For this comparison I took 6 crystals that contain oxygen and calculated their minimum direct gaps with revPBE+D3(BJ), using VASP. All structures were first relaxed with PBEsol, and the calculations start from those. The mean atomic mass is not a result of the calculations. I read it off the formula.

\begin{tabular}{lrrr}
\hline
crystal & structure & mean atomic mass (u) & minimum direct gap (eV) \\
\hline
AlGa2InO6 & R3 & 37.72 & 2.86 \\
Si2SnCO8 & P3m1 & 26.24 & 2.81 \\
Ga2O3 & C2/m & 37.49 & 2.39 \\
CaCdS2O8 & Amm2 & 28.72 & 4.28 \\
GaInO3 & C2/m & 46.51 & 1.84 \\
In2O3 & R-3c & 55.53 & 1.36 \\
\hline
\end{tabular}

The minimum direct gap and the mean atomic mass largely move against each other: the larger the one, the lower the other, as a rule. AlGa2InO6 and Si2SnCO8 break the pattern. With 2.86 eV, AlGa2InO6 has the larger minimum direct gap (against 2.81 eV for Si2SnCO8), while its mean atomic mass of 37.72 u is higher than the 26.24 u of Si2SnCO8. The minimum direct gaps range from 1.36 eV for In2O3 up to 4.28 eV for CaCdS2O8.